# Crystals that contain aluminium compared by density, band gap, mean nearest-neighbour distance and density of states near the Fermi level

We calculated the density, band gap, mean nearest-neighbour distance and density of states near the Fermi level for 15 crystals that contain aluminium with PBE in ABINIT 10.8.3, and the results are listed below.

| crystal | structure | density (g/cm³) | band gap (eV) | mean nearest-neighbour distance (Å) | DOS within 0.2 eV of the Fermi level (states/eV per atom) |
|---|---|---|---|---|---|
| LaYAl4 | F-43m | 4.320 | 0.0 | 3.00 | 0.67 |
| LuAl5 | P6/mmm | 4.552 | 0.0 | 2.78 | 0.55 |
| Al3Pt2 | P-3m1 | 9.599 | 0.0 | 2.53 | 0.18 |
| Al4Pt3Rh | R3 | 11.272 | 0.0 | 2.58 | 0.46 |
| AlInHg | half-Heusler | 7.524 | 0.0 | 2.91 | 0.37 |
| TaAl3 | I4/mmm | 6.827 | 0.0 | 2.73 | 0.16 |
| Al3Ru2 | I4/mmm | 6.808 | 0.0 | 2.56 | 0.27 |
| AlSb | WC type | 5.379 | 0.0 | 3.13 | 0.53 |
| Al2Ir | P4/mmm | 7.903 | 0.0 | 2.56 | 0.32 |
| Al3Pd2 | P-3m1 | 5.993 | 0.0 | 2.55 | 0.24 |
| TaAlRu2 | P4/mmm | 11.493 | 0.0 | 2.67 | 0.24 |
| YAl3 | Fm-3m | 3.515 | 0.0 | 2.96 | 0.61 |
| AlSb | R-3m | 5.309 | 0.0 | 3.14 | 0.54 |
| Al2Pb | I4/mmm | 6.395 | 0.0 | 2.97 | 0.48 |
| HfAl3 | Cu3Au type | 6.298 | 0.0 | 2.89 | 0.45 |

The density and the density of states near the Fermi level tend to move in opposite directions: where the density is higher, the density of states near the Fermi level is mostly lower. Al4Pt3Rh and Al3Pd2 go against this. With 11.272 g/cm³, Al4Pt3Rh has the higher density (for Al3Pd2 it is 5.993 g/cm³), but the density of states near the Fermi level of Al4Pt3Rh, 0.46 states/eV per atom, is higher than that of Al3Pd2, 0.24 states/eV per atom. For Al4Pt3Rh, the density is 11.272 g/cm³ and the density of states near the Fermi level is 0.46 states/eV per atom. For TaAlRu2, the density is close at 11.493 g/cm³, but the density of states near the Fermi level is clearly different at 0.24 states/eV per atom. The highest density belongs to TaAlRu2 (11.493 g/cm³), and the lowest to YAl3 (3.515 g/cm³).